**Comparing films that contain germanium by ionisation energy and band gap**

What follows is a set of 7 films that contain germanium, with the ionisation energy and band gap of each worked out by calculation with PBEsol+D3(BJ) in VASP. Before any of these values were calculated, the structures were relaxed using PBEsol.

| crystal | crystal structure | film | ionisation energy (eV) | band gap (eV) |
|---|---|---|---|---|
| GeSn(11-20) | P3m1 | 6.5 Å, H-capped | 4.6 | 0.89 |
| SiGe2Pb(11-20) | R3m | 4.2 Å | 4.7 | 0.28 |
| MgGeN2(100) | Pna2_1 | 13.7 Å | 4.9 | 1.44 |
| GeS2(110) | I-42d | 7.9 Å | 6.6 | 1.95 |
| Si2GeN4(100) | P2_1/m | 13.5 Å | 6.9 | 1.23 |
| Ge2Sn(10-11) | P-3m1 | 6.9 Å, H-capped | 4.5 | 0.32 |
| SiGe3Sn2(010) | Cm | 4.2 Å, H-capped | 4.9 | 1.70 |

Of all the crystals here, Si2GeN4(100) has the highest ionisation energy, at 6.9 eV, and Ge2Sn(10-11) the lowest ionisation energy, at 4.5 eV. On the whole, crystals with a higher ionisation energy also have a larger band gap, though the rule is not strict. The trend is not without exceptions. The ionisation energy of Si2GeN4(100) is higher than that of SiGe3Sn2(010), 6.9 eV compared with 4.9 eV, but the band gap of Si2GeN4(100) is smaller: 1.23 eV against 1.70 eV.